Here we compare 10 crystals of space group R3m that contain sulfur in terms of their density, Young's modulus and longitudinal speed of sound. The values were computed with PET-OMAD-S, using UPET.

```
crystal	density (g/cm³)	Young's modulus (GPa)	longitudinal speed of sound (km/s)
Pb4TeSeS2	8.09	62.0	3.158
Cd2Pb3Te2S3	7.65	53.8	3.286
Cd2SnPb2S5	6.70	67.2	3.792
In2CS	5.51	81.3	4.506
PtSn3SeS7	5.18	57.7	3.638
Sn4TeSeS6	4.96	60.1	3.741
CuSiAsS	4.40	98.2	5.487
MgZn4S5	3.73	75.2	5.393
ScCdPS	3.67	27.9	4.591
Be4CdS5	3.21	113.5	6.659
```

On the whole, the longitudinal speed of sound is lower in crystals whose density is higher, although not in every case. One exception is Cd2SnPb2S5: its density of 6.70 g/cm³ is higher than that of PtSn3SeS7 (5.18 g/cm³), but its longitudinal speed of sound, 3.792 km/s, is higher than the 3.638 km/s of PtSn3SeS7. The density spans a range from 3.21 g/cm³ for Be4CdS5 to 8.09 g/cm³ for Pb4TeSeS2.